Computed maximum atomic spin moment and density of states near the Fermi level of crystals of space group Fm-3m

The table lists maximum atomic spin moment and density of states near the Fermi level for 13 crystals of space group Fm-3m. All values were calculated with PBE in VASP.

| crystal | max. spin moment of an atom (μB) | DOS within 0.2 eV of the Fermi level (states/eV per atom) |
|---|---|---|
| Rb2MoCl6 | 1.66 | 0.695 |
| ZrCoF6 | 2.72 | 0.902 |
| Cs2MoCl6 | 1.65 | 0.764 |
| Y2TiAlO6 | 0.43 | 0.423 |
| Sc2AlFeO6 | 0.95 | 0.355 |
| Rb2CrHgF6 | 2.17 | 0.896 |
| FePd3 | 3.31 | 0.696 |
| CoPb2TeO6 | 2.53 | 0.655 |
| La2TiFeO6 | 3.62 | 0.280 |
| La2MnCoO6 | 2.93 | 0.512 |
| Sr2MnCoO6 | 2.76 | 0.753 |
| SrRu2PbO6 | 1.21 | 0.470 |
| Ni3Au | 0.57 | 1.383 |

The maximum atomic spin moment and the density of states near the Fermi level show no clear relation in this table. Averaged over the 7 crystals that contain oxygen, the density of states near the Fermi level is 0.493 states/eV per atom. The remaining crystals give 0.889 states/eV per atom.